We use LAMMPS 22 Jul 2025 to calculate, with Tersoff, the bulk modulus, shear modulus, mean nearest-neighbour distance and Poisson's ratio of 7 crystals of two elements. The table collects the results.

```
crystal            bulk modulus (GPa)  shear modulus (GPa)  mean nearest-neighbour distance (Å)  Poisson's ratio
SiGe3 (P-4m2)                   80.91                 57.4                                2.416             0.21
Si3Ge7 (R3m)                    81.88                 56.8                                2.405             0.22
SiGe (P-3m1)                    86.17                 55.5                                2.382             0.23
SiGe (Pmma)                     86.27                 55.8                                2.382             0.23
Si3Ge (P-4m2)                   91.91                 54.2                                2.367             0.25
ZnO (zinc blende)              145.72                 47.0                                1.971             0.35
SiC7 (P-43m)                   351.05                359.1                                1.616             0.12
```

The shear modulus is highest for SiC7 and lowest for ZnO: 359.1 GPa against 47.0 GPa. Where the Poisson's ratio is higher, the shear modulus tends to be lower.